Calculated distance to the site's neighbours, change in volume per atom and substitution energy of point defects in crystals that contain antimony

This table reports calculated distance to the site's neighbours, change in volume per atom and substitution energy for 13 point defects in crystals that contain antimony. The calculations were made with r2SCAN in the unnamed plane-wave code.

```
crystal       crystal structure                      defect  mean distance to neighbours (Å)  change in volume (%)  substitution energy (eV)
NaCdSb                     Pnma  Ga-doped, cell of 24 atoms                           2.8358                 −0.56                     0.689
In2SbAs                    P3m1  Sn-doped, cell of 36 atoms                           2.7667                 −0.05                     0.954
Pa3Sb4                    I-43d  La-doped, cell of 28 atoms                           3.2542                  1.34                    −1.616
GaIn4SbP4                   R3m   O-doped, cell of 30 atoms                           2.2502                 −2.34                    −0.690
K2GeSnSb2                  P3m1  In-doped, cell of 48 atoms                           2.9114                  0.00                     0.549
Ga4SbAsP2                  Amm2  Ge-doped, cell of 32 atoms                           2.4531                 −0.04                     1.117
Ga6In2Sb3As5               P3m1   P-doped, cell of 48 atoms                           2.4460                 −0.47                     0.079
Ga3BSbP3                   Pmm2  Si-doped, cell of 32 atoms                           2.2609                 −0.01                     0.578
GaAlSb2                   I-42d  Hg-doped, cell of 40 atoms                           2.7672                  0.62                     1.180
Ga2In2Sb3As                  Cm  Ti-doped, cell of 32 atoms                           2.7056                  0.64                     0.731
FeNiSb                      R3m  Au-doped, cell of 24 atoms                           2.6881                  3.17                     1.077
Mg3Sb2                    P-3m1  Li-doped, cell of 45 atoms                           2.9978                 −0.48                     0.194
GeSnSb2Te5                   Cm  As-doped, cell of 36 atoms                           2.8389                 −0.93                     0.918
```

Among these crystals, the substitution energy reaches its maximum of 1.180 eV for Hg-doped GaAlSb2 and its minimum of −1.616 eV for La-doped Pa3Sb4. No clear trend links the changes in volume per atom in the table to the substitution energies.

I treat the defects as neutral and give their energies for exchange of atoms with the pure elements.